## Minimum direct gaps across crystals of space group P4/mmm that contain oxygen

Using ABINIT with PW91, we computed the minimum direct gaps of 9 crystals of space group P4/mmm that contain oxygen. The table summarizes the results. Prior to these calculations, each structure was relaxed using PBEsol. The mean atomic mass is not a calculated result but follows from the formula.

<table>
<tr><th>crystal</th><th>minimum direct gap (eV)</th><th>mean atomic mass (u)</th></tr>
<tr><td>Sr2HfTiO6</td><td>2.20</td><td>49.8</td></tr>
<tr><td>Ba2TiSnO6</td><td>2.12</td><td>53.7</td></tr>
<tr><td>Ba2HfTiO6</td><td>2.01</td><td>59.7</td></tr>
<tr><td>BaSr2Sn3O9</td><td>1.93</td><td>54.2</td></tr>
<tr><td>HfTiGe2O6</td><td>1.69</td><td>46.8</td></tr>
<tr><td>Ca2TiPbO6</td><td>1.64</td><td>43.1</td></tr>
<tr><td>Ca2HfPbO6</td><td>1.61</td><td>56.2</td></tr>
<tr><td>HfTiSn2O6</td><td>1.20</td><td>56.0</td></tr>
<tr><td>Mg2HfTiO6</td><td>1.20</td><td>37.1</td></tr>
</table>

For Ca2TiPbO6 and Ca2HfPbO6, the minimum direct gap barely differs (1.64 eV, 1.61 eV), while the mean atomic mass does (43.1 u, 56.2 u). In this table, minimum direct gap and mean atomic mass show no clear relation. For the 3 crystals that contain barium, the mean minimum direct gap is 2.02 eV, compared with 1.59 eV for all other entries.